## Table: substitution energy, distance to the site's neighbours and change in volume per atom of antimony-doped crystals

Below are the substitution energy, distance to the site's neighbours and change in volume per atom of 16 antimony-doped crystals. None of these values is measured: each was calculated with SevenNet-l3i5, using SevenNet.

```
crystal    crystal structure                                                                defect  substitution energy (eV)  mean distance to neighbours (Å)  change in volume (%)
ZnSiN2                  P3m1  Sb-doped, +1.2% biaxial strain in the (0001) plane, cell of 36 atoms                      3.06                             2.01                   1.2
MoSi4C5                 P3m1                                            Sb-doped, cell of 40 atoms                      2.95                             2.09                   2.4
GeC                      R3m                                            Sb-doped, cell of 30 atoms                      1.39                             2.12                   2.2
MgO                rock salt                                            Sb-doped, cell of 32 atoms                      7.95                             2.32                   6.8
Si7Ge3                  Imm2                                            Sb-doped, cell of 30 atoms                      0.86                             2.59                   1.4
Co                       hcp                                            Sb-doped, cell of 36 atoms                      0.47                             2.59                   2.2
SiGe                   P-6m2  Sb-doped, +0.8% biaxial strain in the (0001) plane, cell of 36 atoms                      0.55                             2.60                   0.7
Si3Ge                   P3m1                                            Sb-doped, cell of 36 atoms                      0.73                             2.62                   1.6
SiPb                wurtzite                                            Sb-doped, cell of 36 atoms                     −0.68                             2.63                  −0.5
CoCu2SnS4              I-42m                                            Sb-doped, cell of 32 atoms                      1.05                             2.63                   3.9
Ge2Sn                   P3m1                                            Sb-doped, cell of 24 atoms                      0.44                             2.66                   0.4
GeSn             zinc blende                                            Sb-doped, cell of 32 atoms                      0.51                             2.68                   0.4
ZnHg4Te5                 R3m                                            Sb-doped, cell of 30 atoms                      0.31                             2.77                  −0.5
InP                 wurtzite                                            Sb-doped, cell of 36 atoms                      0.35                             2.78                   2.0
ScAuSn          half-Heusler                                            Sb-doped, cell of 24 atoms                     −0.16                             2.84                   0.0
GeTe                     R3m                                            Sb-doped, cell of 32 atoms                      0.08                             3.13                   1.0
```

There is a general tendency for the change in volume per atom to rise with the substitution energy: a higher substitution energy mostly goes with a larger change in volume per atom. Sb-doped ZnSiN2 and Sb-doped Co go against this tendency. The substitution energy is higher for Sb-doped ZnSiN2 (3.06 eV) than for Sb-doped Co (0.47 eV), whereas the change in volume per atom of Sb-doped ZnSiN2, 1.2 %, is smaller than that of Sb-doped Co, 2.2 %. Another pair that breaks the pattern is Sb-doped SiGe and Sb-doped InP. Although Sb-doped SiGe has the higher substitution energy, at 0.55 eV compared with 0.35 eV, its change in volume per atom of 0.7 % is smaller than that of Sb-doped InP, which is 2.0 %. Each defect is neutral, and its energy is calculated with the pure elements as the source or sink of atoms.